**Values of volume per atom, effective electron mass and band gap in a set of crystals of space group P4/nmm that contain fluorine**

We calculated the volume per atom, effective electron mass and band gap of 14 crystals of space group P4/nmm that contain fluorine with r2SCAN, using VASP, and list them in the following table. Unlike the calculated columns, the mean atomic mass comes from the formula.

| crystal | volume per atom (Å³) | mean atomic mass (u) | electron mass (mₑ) | band gap (eV) |
|---|---|---|---|---|
| Na2InH4O4F | 12.291 | 20.65 | 0.54 | 3.8 |
| CaClF | 17.164 | 31.51 | 0.64 | 6.3 |
| GeClF | 17.216 | 42.36 | 0.50 | 2.8 |
| SrClF | 19.823 | 47.36 | 0.55 | 6.5 |
| CaHgF4 | 13.949 | 52.78 | 0.57 | 2.6 |
| CaMnSbF | 20.130 | 58.94 | 2.10 | 0.7 |
| SrAgSF | 18.865 | 61.64 | 0.38 | 1.7 |
| SrBrF | 21.974 | 62.17 | 0.52 | 5.8 |
| BaClF | 23.327 | 63.93 | 0.55 | 6.0 |
| BaScGeF | 25.303 | 68.48 | 2.39 | 0.9 |
| SrIF | 27.620 | 77.84 | 0.45 | 5.1 |
| BaBrF | 25.428 | 78.74 | 0.52 | 5.4 |
| BaMnSbF | 24.654 | 83.26 | 1.97 | 1.1 |
| BaIF | 29.251 | 94.41 | 0.48 | 4.5 |

BaIF has the largest volume per atom (29.251 Å³) and Na2InH4O4F the smallest volume per atom (12.291 Å³). The mean atomic mass is usually higher where the volume per atom is larger.

The trend does not hold for GeClF and CaHgF4, among others: GeClF has the larger volume per atom of the two (17.216 Å³ against 13.949 Å³) but a lower mean atomic mass (42.36 u against 52.78 u). The comparison of SrIF with BaMnSbF also runs against the tendency. SrIF has a larger volume per atom, 27.620 Å³ compared with 24.654 Å³, while its mean atomic mass, 77.84 u, is lower than that of BaMnSbF, 83.26 u. Averaged over the 5 crystals that contain barium, the volume per atom is 25.593 Å³, against 18.781 Å³ for the rest.